### Calculated band gaps of crystals of space group R3 that contain germanium

This table gives the band gaps of 6 crystals of space group R3 that contain germanium as calculated with SCAN in GPAW. Before these calculations, the crystal structures had been relaxed with PBEsol. Unlike the other columns, the mean atomic mass needs no calculation. It is fixed by the chemical formula.

```
crystal,mean atomic mass (u),band gap (eV)
Co4Si3Ge,49.1,0.00
Ni4Si3Ge,49.0,0.00
SiGeSn2O6,43.4,2.16
ZnCdSiGeO6,37.4,2.66
MgTi2GeO6,28.9,1.81
Mg2SiGeO6,24.5,5.39
```

Crystals with a higher mean atomic mass tend to have a smaller band gap. SiGeSn2O6 and MgTi2GeO6 go against this tendency: SiGeSn2O6 has the higher mean atomic mass (43.4 u against 28.9 u), yet its band gap is larger, 2.16 eV against 1.81 eV.